VASP 6.6.1 calculations at the PBE level supplied the outward shift of the neighbours and maximum shift of a host atom of the 8 cadmium vacancies collected here.

\begin{tabular}{lrrrr}
\hline
crystal & crystal structure & defect & mean outward shift of neighbours (Å) & max. shift of a host atom (Å) \\
\hline
MnCdO2 & C2/m & Cd vacancy, cell of 31 atoms & 0.26 & 0.356 \\
CdNiO2 & R-3m & Cd vacancy, cell of 31 atoms & 0.17 & 0.175 \\
CdSe & rock salt & Cd vacancy, cell of 31 atoms & 0.14 & 0.200 \\
CdSiH6 & R-3 & Cd vacancy, cell of 31 atoms & 0.08 & 0.111 \\
BaCd2P2 & P-3m1 & Cd vacancy, cell of 29 atoms & 0.07 & 0.196 \\
Mg3Cd & P6\_3/mmc & Cd vacancy, cell of 23 atoms & -0.02 & 0.023 \\
MgCd & P3m1 & Cd vacancy (site 1 of 3), cell of 23 atoms & -0.03 & 0.083 \\
CdS & wurtzite & Cd vacancy, cell of 35 atoms & -0.03 & 0.083 \\
\hline
\end{tabular}

At the top stands the Cd vacancy in MnCdO2, whose maximum shift of a host atom of 0.356 Å is the largest in the table. At the other end lies the Cd vacancy in Mg3Cd, at 0.023 Å. As a rule, though not without exceptions, the outward shift of the neighbours is larger where the maximum shift of a host atom is larger. One pair that goes against it is the Cd vacancy in MgCd and the Cd vacancy in Mg3Cd. Although the Cd vacancy in MgCd has the larger maximum shift of a host atom, 0.083 Å compared with 0.023 Å, its outward shift of the neighbours of −0.03 Å is smaller than the −0.02 Å of the Cd vacancy in Mg3Cd.